**Calculated minimum direct gap and shear modulus for crystals that contain selenium**

This table holds minimum direct gap and shear modulus for 11 crystals that contain selenium, each obtained from PBE calculations run in VASP 6.6.1.

```
crystal        structure  minimum direct gap (eV)  shear modulus (GPa)
K2Se        antifluorite                    2.197                  8.5
ZnHg2Se3              C2                    1.005                  9.2
SrZrAg2Se4          Cmm2                    1.173                 11.4
CdSe            P6_3/mmc                    0.374                 14.0
Cd4Se3S            P-43m                    0.594                 15.3
Mg5Se3S2           I-4m2                    2.706                 17.6
ZnHgSeS              R3m                    0.154                 20.4
Zn2TeSe              R3m                    0.477                 24.1
Zn4TeSe2S            I-4                    1.151                 26.8
Zn5TeSe2S2         I-4m2                    1.008                 27.7
BeSe         zinc blende                    4.207                 53.3
```

The shear modulus ranges from 8.5 GPa for K2Se to 53.3 GPa for BeSe. The minimum direct gap and the shear modulus do not follow each other in any clear way here. A pair close in minimum direct gap is ZnHg2Se3 and Zn5TeSe2S2 (1.005 eV, 1.008 eV). Their shear moduli are 9.2 GPa and 27.7 GPa.